Below are band gap, electron affinity and ionisation energy of 11 films with (001) faces, all computed with LDA in GPAW. Before these calculations, each structure was relaxed with PBEsol.

| crystal | crystal structure | film | band gap (eV) | electron affinity (eV) | ionisation energy (eV) |
|---|---|---|---|---|---|
| SnF2(001) | P4_12_12 | 10.3 Å | 2.8 | 2.695 | 5.54 |
| NaSb(001) | P2_1/c | 5.5 Å | 1.2 | 2.724 | 3.88 |
| HfO2(001) | – | 10 Å, O at the surface | 3.4 | 2.811 | 6.23 |
| PtI2(001) | P2_1/c | 13.4 Å | 0.6 | 5.234 | 5.80 |
| RbHgSe(001) | – | 7 Å, Rb at the surface | 0.9 | 2.204 | 3.12 |
| SiO2(001) | P4_32_12 | 8.8 Å | 3.6 | 4.726 | 8.33 |
| ZrO2(001) | P2_1/c | 7.8 Å | 3.6 | 3.881 | 7.48 |
| RbCl(001) | rock salt | 16.4 Å | 4.6 | 1.698 | 6.27 |
| TiO2(001) | rutile | 7.4 Å | 1.4 | 4.595 | 6.00 |
| KHgSe(001) | – | 7 Å, K at the surface | 0.9 | 2.659 | 3.56 |
| InS(001) | Pnnm | 7.9 Å | 1.2 | 4.457 | 5.61 |

Of all entries, RbCl(001) has the largest band gap (4.6 eV) and PtI2(001) the smallest (0.6 eV). By and large, the crystals with the larger band gap are also those with the higher ionisation energy. Compare NaSb(001) with PtI2(001). With 1.2 eV, NaSb(001) has the larger band gap (against 0.6 eV), yet its ionisation energy of 3.88 eV is lower than the 5.80 eV of PtI2(001).